Data brief: mean nearest-neighbour distance and Debye temperature of crystals of four elements

For each of 17 crystals of four elements, the table gives the mean nearest-neighbour distance and Debye temperature as calculated with r2SCAN+D3(BJ) in the unnamed plane-wave code.

| crystal | structure | mean nearest-neighbour distance (Å) | elastic Debye temperature (K) |
|---|---|---|---|
| Mg4Hg2Te3Se3 | P3m1 | 2.65 | 172 |
| ZnHgTeSe | R3m | 2.54 | 180 |
| AlInSbAs | P3m1 | 2.55 | 268 |
| YBiS2O | P4/nmm | 2.46 | 281 |
| LuInCu2O4 | P-3m1 | 1.91 | 323 |
| AlInAsP | P3m1 | 2.47 | 340 |
| Zn2Ge2AsP3 | C2 | 2.34 | 414 |
| La2AlGaO6 | C2/m | 2.01 | 440 |
| Sr3LiSbO6 | R-3c | 2.14 | 445 |
| Sr3LiNbO6 | R-3c | 2.15 | 453 |
| K2MgZnF6 | Fm-3m | 2.15 | 502 |
| Ba2TaAlO6 | Fm-3m | 2.14 | 538 |
| ScZn2Ga3O8 | R-3m | 1.98 | 571 |
| ScZnGaO4 | Imma | 2.00 | 578 |
| SiGeSn2O8 | P2/m | 1.87 | 691 |
| Mg2TiSiO6 | R3 | 1.85 | 839 |
| TiNbCN | P4/mmm | 2.16 | 855 |

Of all the entries, TiNbCN has the highest Debye temperature, at 855 K. The lowest Debye temperature, 172 K, is found for Mg4Hg2Te3Se3. As a tendency, a larger mean nearest-neighbour distance goes with a lower Debye temperature. Compare TiNbCN with LuInCu2O4: the mean nearest-neighbour distance is 2.16 Å against 1.91 Å, so larger for TiNbCN, while the Debye temperature of TiNbCN is higher, 855 K against 323 K. With mean nearest-neighbour distance values of 2.14 Å and 2.16 Å, Sr3LiSbO6 and TiNbCN are nearly matched, while their Debye temperature values of 445 K and 855 K are not. Averaged over the 3 crystals that contain indium, the Debye temperature is 310 K. The remaining crystals average 497 K.

These results say nothing about whether every crystal listed can be made, and some of them exist only on paper.